# Calculated density of states near the Fermi level, mean nearest-neighbour distance and net spin moment per atom of films that contain platinum

All entries are calculated values: the density of states near the Fermi level, mean nearest-neighbour distance and net spin moment per atom of 14 films that contain platinum, computed with PBE using Quantum ESPRESSO 7.5.

| crystal | crystal structure | film | DOS within 0.2 eV of the Fermi level (states/eV per atom) | mean nearest-neighbour distance (Å) | net moment per atom (μB) |
|---|---|---|---|---|---|
| MnFeCoPt(110) | P4mm | 4.1 Å | 0.597 | 2.4479 | 2.3 |
| Fe2Co2NiPt(110) | P4/mmm | 4.1 Å | 0.752 | 2.3819 | 1.8 |
| Fe2NiPt(110) | Pmmm | 6.4 Å | 0.889 | 2.5226 | 1.7 |
| MnNi3Pt(100) | – | 8 Å, Mn at the surface | 1.175 | 2.5034 | 1.3 |
| CoNiPt2(110) | Pmmm | 4.4 Å | 1.550 | 2.5645 | 1.0 |
| CoNi3PtRu(100) | – | 13 Å, Ru at the surface | 1.367 | 2.5132 | 0.9 |
| CoNi3Pt2(100) | – | 13 Å, Pt at the surface | 1.393 | 2.5360 | 0.8 |
| Ni3Pt2(100) | – | 8 Å, Pt at the surface | 1.659 | 2.5557 | 0.6 |
| Ni2Pt3(001) | – | 10 Å, Ni at the surface | 1.513 | 2.5963 | 0.6 |
| Ni3AuPt(100) | – | 8 Å, Au at the surface | 1.584 | 2.5492 | 0.5 |
| Co2Pt5Mo3(100) | – | 11 Å, Co at the surface | 1.061 | 2.6479 | 0.4 |
| NiPt3(111) | Cu3Au type | 9.0 Å | 1.705 | 2.7033 | 0.3 |
| V3Ni2Pt4(001) | – | 13 Å, Ni at the surface | 1.199 | 2.6106 | 0.2 |
| NiPt2Mo(100) | – | 9 Å, Ni at the surface | 1.163 | 2.6063 | 0.0 |

With 2.3 μB, MnFeCoPt(110) has the largest net spin moment per atom of all entries, whereas the net spin moment per atom of NiPt2Mo(100), 0.0 μB, is the smallest. Net spin moment per atom and mean nearest-neighbour distance are negatively correlated in this set: crystals whose net spin moment per atom is larger mostly have a smaller mean nearest-neighbour distance. This does not apply to every pair. CoNiPt2(110) has a larger net spin moment per atom than CoNi3Pt2(100) (1.0 μB and 0.8 μB) and nevertheless a larger mean nearest-neighbour distance (2.5645 Å and 2.5360 Å). For the crystals that contain iron, 3 in number, the net spin moment per atom averages 1.9 μB. The others average 0.6 μB.